Films with (100) faces that contain oxygen, surface energy, ionisation energy and minimum direct gap

For 17 films with (100) faces that contain oxygen I calculated the surface energy, ionisation energy and minimum direct gap with PBE, running the calculations in GPAW. The table lists the results.

```
crystal          crystal structure    film  surface energy (J/m²)  ionisation energy (eV)  minimum direct gap (eV)
NaAuO2(100)                   C2/m  11.9 Å                   0.20                    5.54                      1.3
Bi2SeO2(100)                I4/mmm   7.9 Å                   0.38                    4.93                      1.6
ScTaO4(100)                   Cmmm  13.4 Å                   1.60                    6.74                      1.6
NbVO5(100)                  Pmn2_1   9.3 Å                   0.56                    6.75                      1.8
Mg2Zn3O5(100)                 C2/m  13.6 Å                   0.96                    5.18                      1.8
SnSiO4(100)                P-42_1m   9.1 Å                   0.79                    7.38                      1.9
InBiO3(100)                   Pnma   6.1 Å                   0.56                    5.65                      1.9
YTaO4(100)                   I-4m2   6.0 Å                   0.84                    5.60                      2.0
AlInO3(100)                   C2/m  12.8 Å                   0.38                    6.63                      2.5
LaTi2TaO8(100)               I-4m2  10.6 Å                   0.21                    6.71                      2.8
SiGeN2O(100)                  P2_1  14.5 Å                   1.58                    6.78                      2.9
ZnSiO3(100)                   C2/m   5.9 Å                  -0.40                    7.08                      3.0
GaPO4(100)                     I-4   7.5 Å                   0.82                    8.08                      3.0
BaSrZrHfO6(100)                I-4   5.9 Å                   0.92                    4.93                      3.6
HfTiO4(100)                P-42_1m   4.8 Å                   0.83                    7.78                      3.6
BaSrZr2O6(100)               I-42m   8.8 Å                   1.05                    5.73                      3.7
ZrHfO4(100)                   Pmmn   3.6 Å                   0.81                    6.21                      3.7
```

The surface energy ranges from -0.40 J/m² for ZnSiO3(100) up to 1.60 J/m² for ScTaO4(100). Knowing the minimum direct gap of a crystal in this table tells little about its surface energy.